Crystals of the WC type: computed lattice parameter a and formation energy

Listed are 9 crystals of the WC type with their lattice parameter a and formation energy, all calculated with r2SCAN as implemented in the unnamed code.

```
crystal   a (Å)  formation energy (eV/atom)
YTe      4.1154                       -1.50
ZrTe     3.8064                       -1.05
SnC      3.3181                        1.64
TaP      3.3154                       -1.02
SiC      2.8547                        1.11
AuPt     2.8000                        0.04
PtRu     2.7566                        0.13
VN       2.7268                       -1.36
CoPt     2.6970                       -0.06
```

The table gives no sign of a systematic relation between lattice parameter a and formation energy. For the 3 crystals that contain platinum, the mean lattice parameter a comes to 2.7512 Å, while the other crystals give 3.3561 Å.